### Crystals of two elements: calculated formation energy and shear modulus

Below we give the formation energy and shear modulus for 9 crystals of two elements, as calculated with MACE-MPA-0 in MACE.

| crystal | structure | formation energy (eV/atom) | shear modulus (GPa) |
|---|---|---|---|
| AgTe3 | Im-3m | -0.066 | 19.4 |
| InIr3 | Cu3Au type | 0.120 | 98.5 |
| Y2O3 | Ia-3 | -3.713 | 62.6 |
| TaCu2 | P6/mmm | 0.037 | 67.3 |
| Ni2Pd | Immm | 0.043 | 73.0 |
| Si3Ge | P3m1 | 0.010 | 49.7 |
| Au3Pd | Cu3Au type | -0.076 | 33.3 |
| Ni3Pd2 | C2/m | 0.043 | 62.9 |
| Ni6Pd | R-3 | 0.026 | 83.3 |

The shear modulus and the formation energy follow a common trend: where the shear modulus is higher, the formation energy is usually higher too. One exception is Ni6Pd: its shear modulus is higher than that of Ni3Pd2 (83.3 GPa against 62.9 GPa), yet its formation energy is lower (0.026 eV/atom against 0.043 eV/atom).

Y2O3 and AgTe3 form another exception. Y2O3 has the higher shear modulus (62.6 GPa versus 19.4 GPa), yet its formation energy is lower (-3.713 eV/atom versus -0.066 eV/atom). The formation energy separates Y2O3 (-3.713 eV/atom) from Ni3Pd2 (0.043 eV/atom), even though their shear modulus nearly matches (62.6 GPa and 62.9 GPa).